Band gap and surface energy of films with (110) faces

The table lists band gap and surface energy for 12 films with (110) faces. All values were calculated at the r2SCAN level with GPAW.

```
crystal	crystal structure	film	band gap (eV)	surface energy (J/m²)
LiMgAs(110)	half-Heusler	4.4 Å	2.0	0.7
AlRe2B2(110)	Cmmm	11.7 Å	0.0	2.9
ZnSiP2(110)	I-42d	7.6 Å	1.2	1.0
TaW(110)	Cmme	9.2 Å	0.0	3.3
NbAlRu2(110)	Heusler	8.7 Å	0.0	2.8
ZnRu2Ge(110)	P4/mmm	8.4 Å	0.0	1.7
NaLiSiH6(110)	F-43m	7.5 Å	2.2	0.4
ZnO(110)	rock salt	4.5 Å	0.0	1.9
KCl(110)	CsCl type	10.6 Å	5.1	0.2
TiVCN(110)	P4/mmm	10.4 Å	0.0	1.4
Ta2O5(110)	C2/c	9.1 Å	3.5	1.1
SiO2(110)	C222_1	13.2 Å	2.5	1.9
```

Where the surface energy is higher, the band gap is usually smaller. An example against the trend: SiO2(110) has a surface energy of 1.9 J/m², ZnSiP2(110) one of 1.0 J/m². The band gap of SiO2(110) is 2.5 eV, which is larger than 1.2 eV for ZnSiP2(110). The surface energy ranges from 0.2 J/m² for KCl(110) to 3.3 J/m² for TaW(110).